For 16 crystals that contain silicon, the mean nearest-neighbour distance and formation energy given here were computed at the MACE-MPA-0 level using MACE 0.3.16.

```
crystal            mean nearest-neighbour distance (Å)  formation energy (eV/atom)
Nb6SiAs (Pm-3)                                    2.62                       −0.38
SiSn (CsCl type)                                  3.03                        0.46
Mg2HfSiO6 (Cc)                                    1.85                       −3.06
YScSi3N4O3 (Cmm2)                                 1.79                       −2.11
HgSiH2O4 (Pmc2_1)                                 1.43                       −1.43
TiSi (P6_3/mmc)                                   2.50                       −0.06
CoWSi (Pnma)                                      2.33                       −0.44
Si2SnC3 (P3m1)                                    1.93                        0.18
ErPt2Si2 (I4/mmm)                                 2.54                       −1.01
HfNi2Si2 (I4/mmm)                                 2.39                       −0.77
Ti3PdSi4 (Pc)                                     2.46                       −0.58
HfTiSi2 (Pmmn)                                    2.62                       −0.50
HfTiSi2O8 (I-4m2)                                 1.71                       −3.13
Zr3SiO8 (P-4m2)                                   1.99                       −3.02
GdYSi4 (I-4m2)                                    2.58                       −0.58
HfW3Si5 (Cm)                                      2.57                       −0.26
```

The formation energies range from −3.13 eV/atom for HfTiSi2O8 to 0.46 eV/atom for SiSn. Taken as a whole, the entries with a higher formation energy also show a larger mean nearest-neighbour distance in most cases. One departure concerns Si2SnC3 and GdYSi4. The formation energy is 0.18 eV/atom for Si2SnC3 and −0.58 eV/atom for GdYSi4, while the mean nearest-neighbour distance is 1.93 Å and 2.58 Å respectively, so the mean nearest-neighbour distance of Si2SnC3 is smaller despite the higher formation energy. Likewise, TiSi has a higher formation energy than HfTiSi2 (−0.06 eV/atom and −0.50 eV/atom, respectively), but a smaller mean nearest-neighbour distance (2.50 Å and 2.62 Å). The 5 crystals that contain oxygen have a mean formation energy of −2.55 eV/atom, compared with −0.36 eV/atom for the others.

Not every crystal considered here is necessarily one that can be made, and calculations of this kind do not settle the question. Some exist only on paper.